Crystals of space group P3m1 and their calculated density of states near the Fermi level, longitudinal speed of sound and elastic constant C33

Let's start with the table. It holds the density of states near the Fermi level, longitudinal speed of sound and elastic constant C33 of 10 crystals of space group P3m1, all computed with PBE in the unnamed plane-wave code.

```
crystal    DOS within 0.2 eV of the Fermi level (states/eV per atom)  longitudinal speed of sound (km/s)  C33 (GPa)
Ga2PN                                                            0.1                                 6.0        235
LaY                                                              1.6                                 3.3         67
VSiC2                                                            0.4                                 9.2        365
In2PN                                                            0.1                                 4.7        154
NbMo3C2N2                                                        0.3                                 8.5        742
WSi3C4                                                           0.2                                 8.4        507
CaTiTeO2                                                         0.2                                 5.0        130
Al3NiPt                                                          0.2                                 5.8        285
Si5C                                                             0.1                                 8.5        257
In2BSb2P                                                         0.1                                 4.0        114
```

Roughly speaking, the crystals that have the higher elastic constant C33 are also the ones with the higher longitudinal speed of sound, though there are exceptions. Not every pair fits. For NbMo3C2N2 the elastic constant C33 is 742 GPa and for VSiC2 it is 365 GPa, so NbMo3C2N2 is ahead there. Its longitudinal speed of sound, however, is lower: 8.5 km/s for NbMo3C2N2, 9.2 km/s for VSiC2.